# Computed density of states near the Fermi level and maximum shift of a host atom for point defects in crystals that contain germanium

All density of states near the Fermi level and maximum shift of a host atom values for the 9 point defects in crystals that contain germanium below were calculated in VASP at the PBEsol level.

| crystal | crystal structure | defect | DOS within 0.4 eV of the Fermi level (states/eV per atom) | max. shift of a host atom (Å) |
|---|---|---|---|---|
| Si3Ge2C | P3m1 | Ge vacancy (site 2 of 2), cell of 23 atoms | 0.246 | 0.50 |
| Si4GeSnC4 | R3m | Ge-on-C antisite (site 3 of 4), cell of 30 atoms | 0.160 | 0.43 |
| Si2GeC3 | Cm | Si vacancy (site 1 of 4), cell of 35 atoms | 0.226 | 0.21 |
| WSiGe | Cmcm | W vacancy, cell of 35 atoms | 0.166 | 0.20 |
| Si2GeSnC2 | P3m1 | Sn vacancy, cell of 23 atoms | 0.231 | 0.18 |
| W2MoSi5Ge | I4mm | Si vacancy (site 2 of 5), cell of 35 atoms | 0.282 | 0.15 |
| Pt4Si3Ge | Pmc2_1 | Si vacancy (site 2 of 3), cell of 31 atoms | 0.244 | 0.12 |
| Pt8Si3Ge | C2/m | Ge-on-Pt antisite (next to 2 Ge, 6 Pt and 2 Si), cell of 24 atoms | 0.358 | 0.11 |
| Zr4Co7Ge6 | Im-3m | Zr-on-Co antisite (6-fold site), cell of 34 atoms | 0.578 | 0.11 |

Although the density of states near the Fermi level of the Ge vacancy in Si3Ge2C (0.246 states/eV per atom) is almost equal to that of the Si vacancy in Pt4Si3Ge (0.244 states/eV per atom), their maximum shifts of a host atom differ markedly, at 0.50 Å and 0.12 Å. There is a general tendency for the maximum shift of a host atom to be smaller in crystals whose density of states near the Fermi level is higher. The tendency does not hold for every pair. The Ge vacancy in Si3Ge2C has the higher density of states near the Fermi level (0.246 states/eV per atom against 0.166 states/eV per atom for the W vacancy in WSiGe), yet its maximum shift of a host atom of 0.50 Å is larger than that of the W vacancy in WSiGe, at 0.20 Å.